### Computed formation energy and volume per atom of selected crystals that contain cadmium

For 10 crystals that contain cadmium, the formation energy and volume per atom given below were obtained from PET-OMat-S calculations performed in UPET 0.3.1. The mean atomic mass is not a result of the calculations but follows directly from the chemical formula.

```
crystal,structure,formation energy (eV/atom),mean atomic mass (u),volume per atom (Å³)
Mg2Zn2CdS5,R3m,-1.01,45.21,22.512
Mg2Cd3S5,R3m,-0.95,54.61,24.915
Mg2Cd4SeS5,P3m1,-0.88,61.46,25.755
Cd4SeS3,Cm,-0.64,78.10,27.074
Cd3SeS2,P31m,-0.64,80.05,27.375
MnCdS2,C2/m,-0.49,57.87,19.289
CdHg4Se5,I-4m2,-0.28,130.96,30.640
CdSiN2,R3m,-0.13,42.13,12.525
SrMg2CdH8,P-3m1,0.04,21.39,12.435
MnCd,CsCl type,0.28,83.67,18.075
```

Crystals with a higher mean atomic mass tend to have a larger volume per atom. Comparing MnCd with Mg2Cd3S5 gives a counterexample. The mean atomic mass of MnCd (83.67 u) exceeds that of Mg2Cd3S5 (54.61 u), while the volume per atom of MnCd (18.075 Å³) is smaller than that of Mg2Cd3S5 (24.915 Å³). CdHg4Se5 has the largest volume per atom in the table (30.640 Å³), and SrMg2CdH8 the smallest volume per atom (12.435 Å³).